Calculated formation energies of crystals of 5 elements

The formation energies given here for 17 crystals of 5 elements are calculated values (PBE, ABINIT 10.8.3). The mean atomic mass is not a calculated result but follows directly from the chemical formula.

\begin{tabular}{lrr}
\hline
crystal & formation energy (eV/atom) & mean atomic mass (u) \\
\hline
Ba2NaLiPd2H6 (P-3m1) & -0.4401 & 43.62 \\
Zr2HfTi4NbSi8 (Pmm2) & -0.4808 & 54.37 \\
NaAlGaAgO4 (P3m1) & -1.6933 & 36.45 \\
Ti2PdPtSiGe (P-4m2) & -0.7687 & 82.99 \\
Al2GaInP2N2 (Pm) & -0.3767 & 41.06 \\
Al2GaInPN3 (Pm) & -0.4252 & 38.94 \\
Al2Ga4SbPN4 (Cm) & -0.3205 & 45.13 \\
SrCaZrHfO6 (I-4) & -3.2689 & 49.34 \\
SrZrTiPbO6 (I-4) & -2.7750 & 52.99 \\
Na2AlGaSi4O12 (C2) & -2.5617 & 22.35 \\
BaNa2MgP2O8 (P-3) & -2.5413 & 28.40 \\
Y3AlGa3InN8 (Pm) & -0.7761 & 45.61 \\
AlGaIn8As4P6 (P1) & -0.2656 & 75.04 \\
ZnBe2Cd3Se5S (P3m1) & -0.6017 & 70.63 \\
BaNaGa2InP4 (P-42m) & -0.1888 & 59.83 \\
Al3GaB2As4P2 (Cm) & -0.2104 & 44.49 \\
TaNbSbPS2 (Pm) & -0.6377 & 81.78 \\
\hline
\end{tabular}

BaNaGa2InP4 has the highest formation energy of all entries, -0.1888 eV/atom, while SrCaZrHfO6 has the lowest formation energy, -3.2689 eV/atom. Sorting the crystals by formation energy does not produce any clear ordering in mean atomic mass. The formation energy is almost equal for Ti2PdPtSiGe and Y3AlGa3InN8, at -0.7687 eV/atom and -0.7761 eV/atom. The mean atomic mass, in contrast, is 82.99 u for Ti2PdPtSiGe and 45.61 u for Y3AlGa3InN8. The mean formation energy is -2.5680 eV/atom over the 5 entries that contain oxygen and -0.4577 eV/atom over all other entries.